# Linear thermal expansion coefficient at 300 K and bulk modulus for a set of crystals of three elements

Using Quantum ESPRESSO 7.5 with PBE, the linear thermal expansion coefficient at 300 K and bulk modulus were calculated for 10 crystals of three elements, and the table below gives the values.

| crystal | linear thermal expansion at 300 K (×10⁻⁶/K) | bulk modulus (GPa) |
|---|---|---|
| Al2NiRu (Heusler) | 10 | 181 |
| MgZnO2 (P4/mmm) | 13 | 159 |
| CaMg3O4 (Pm-3m) | 15 | 133 |
| CaMgS2 (P4/mmm) | 22 | 63 |
| CaPbS2 (P4/mmm) | 17 | 55 |
| CsCdF3 (cubic perovskite) | 17 | 53 |
| KMgH3 (cubic perovskite) | 19 | 35 |
| Na2HF (P4/mmm) | 37 | 33 |
| NaLiS (half-Heusler) | 32 | 33 |
| RbKCl2 (P4/mmm) | 42 | 15 |

With 42 ×10⁻⁶/K, RbKCl2 shows the largest linear thermal expansion coefficient at 300 K of the set, whereas Al2NiRu, at 10 ×10⁻⁶/K, shows the smallest linear thermal expansion coefficient at 300 K. In most cases, a crystal with a higher bulk modulus has a smaller linear thermal expansion coefficient at 300 K. For CaMgS2 and CsCdF3 the tendency does not hold. With 63 GPa, the bulk modulus of CaMgS2 is higher than the 53 GPa of CsCdF3, yet its linear thermal expansion coefficient at 300 K, 22 ×10⁻⁶/K, is larger than 17 ×10⁻⁶/K.